**Films that contain lead and their work function, band gap and surface energy**

Listed below are 17 films that contain lead together with their work function, band gap and surface energy. These values were obtained from calculations with PBE performed in SIESTA.

| crystal | crystal structure | film | work function (eV) | band gap (eV) | surface energy (J/m²) |
|---|---|---|---|---|---|
| Sr4PdPb(100) | Pmn2_1 | 8.0 Å | 1.445 | 0.000 | 0.615 |
| SrNb2PbO6(100) | I-42m | 11.5 Å | 2.830 | 0.000 | 1.072 |
| YPb3(111) | Cu3Au type | 11.3 Å | 3.441 | 0.000 | 0.435 |
| CaMn2Pb2(100) | I4/mmm | 9.0 Å | 3.490 | 0.000 | 0.820 |
| Zr2SiPb(100) | Pmn2_1 | 8.0 Å | 3.531 | 0.000 | 1.347 |
| WPb2(0001) | P6_222 | 5.1 Å | 3.656 | 0.000 | 0.401 |
| Sn2Pb3S5(010) | C2/m | 6.3 Å | 3.752 | 0.000 | 0.546 |
| PdPb2(101) | I4/mcm | 11.3 Å | 3.777 | 0.000 | 0.563 |
| PtRhPb4(110) | Cmme | 10.1 Å | 3.818 | 0.000 | 0.583 |
| LiCuPb(11-20) | P6_3/mmc | 9.3 Å | 3.877 | 0.000 | 0.720 |
| NbCoPb(110) | half-Heusler | 10.6 Å | 3.963 | 0.000 | 1.832 |
| CrCoIrPb(110) | F-43m | 4.5 Å | 3.974 | 0.000 | 0.900 |
| Pb5SeS4(11-20) | R-3m | 6.4 Å | 4.082 | 0.000 | 0.609 |
| SiGePbC(11-20) | R3m | 7.7 Å | 4.083 | 0.000 | 0.787 |
| SiPb(10-10) | wurtzite | 15.3 Å | 4.261 | 0.000 | 0.530 |
| Pd2PbAs2(100) | P4/nmm | 4.4 Å | 4.328 | 0.000 | 0.455 |
| SiGe2Pb(11-20) | R3m | 8.5 Å | 4.410 | 0.000 | 0.592 |

Of the crystals in the table, NbCoPb(110) had the highest surface energy, at 1.832 J/m², and WPb2(0001) the lowest, at 0.401 J/m². Ordering the crystals by surface energy did not bring their work function into any evident pattern.